Computed elastic constant C44, lattice parameter c, Poisson's ratio and elastic constant C13 of crystals of space group I-42d that contain selenium

The following elastic constant C44, lattice parameter c, Poisson's ratio and elastic constant C13 of 13 crystals of space group I-42d that contain selenium were calculated with UPET at the PET-OMat-S level.

```
crystal,C44 (GPa),c (Å),Poisson's ratio,C13 (GPa)
Hg2SeS,23.74,12.2574,0.3428,38.75
NaGaSe2,17.20,9.9978,0.3422,24.70
GaAgSe2,22.70,11.2429,0.3381,41.50
InCuSe2,29.29,11.8014,0.3315,46.18
MgZnSe2,29.17,11.6970,0.3146,41.17
LiInSe2,19.70,11.8146,0.3103,26.66
Zn2TeSe,32.83,11.9043,0.2887,38.38
LiGaSe2,26.74,11.0166,0.2778,29.39
Ga2SiSe,43.63,11.6176,0.2407,38.01
SiSe2,20.03,9.0765,0.2200,17.28
SnSe2,10.54,10.5684,0.2181,10.63
HfSe2,6.23,10.8881,0.2094,6.61
GeSe2,14.09,9.5295,0.2062,14.41
```

Among these crystals, the largest lattice parameter c belongs to Hg2SeS and the smallest lattice parameter c to SiSe2. A higher elastic constant C13 generally goes with a larger lattice parameter c across these crystals. GaAgSe2 and LiInSe2 go against this tendency: GaAgSe2 has the higher elastic constant C13 (41.50 GPa against 26.66 GPa), yet its lattice parameter c is smaller (11.2429 Å against 11.8146 Å). The same deviation occurs for InCuSe2 and Hg2SeS. With an elastic constant C13 of 46.18 GPa against 38.75 GPa, InCuSe2 has the higher elastic constant C13, while its lattice parameter c (11.8014 Å) is smaller than that of Hg2SeS (12.2574 Å). Going down the group in SiSe2 9.0765 Å, GeSe2 9.5295 Å, SnSe2 10.5684 Å, the lattice parameter c grows at every step.